Below are the formation energy and mean nearest-neighbour distance of 14 crystals of four elements, each obtained from a SevenNet-l3i5+D3(BJ) calculation in SevenNet 0.13.0.

```
crystal               formation energy (eV/atom)  mean nearest-neighbour distance (Å)
MgSn2PbO4 (I4mm)                           -1.53                                 2.10
ZrHfI4Cl4 (P2)                             -1.57                                 2.57
AgCSN (P2_1/m)                              0.23                                 1.62
La2Sc2N3F3 (Pm)                            -2.58                                 2.22
NaLiTa2Se6 (R32)                           -0.71                                 2.55
Y2ScInF12 (I-42m)                          -3.69                                 2.09
TiPtSe2S2 (Pm)                             -0.83                                 2.43
ZrSi4GeN8 (P1)                             -0.94                                 1.76
NaCa2Ta3O10 (P4/mmm)                       -2.86                                 2.07
SiGe2Sn3N8 (Pm)                            -0.11                                 1.87
Ca2HfSnO6 (P2_1/c)                         -2.95                                 2.13
Sc2HfGeO7 (Cmc2_1)                         -2.90                                 1.95
Gd3YSc4O12 (Pm)                            -3.62                                 2.13
NaLiBi2O6 (R32)                            -1.21                                 2.08
```

Range of the mean nearest-neighbour distance: from 1.62 Å for AgCSN to 2.57 Å for ZrHfI4Cl4. The mean nearest-neighbour distance and the formation energy show no consistent connection here. Similar mean nearest-neighbour distance, different formation energy: NaCa2Ta3O10 with 2.07 Å and -2.86 eV/atom, NaLiBi2O6 with 2.08 Å and -1.21 eV/atom.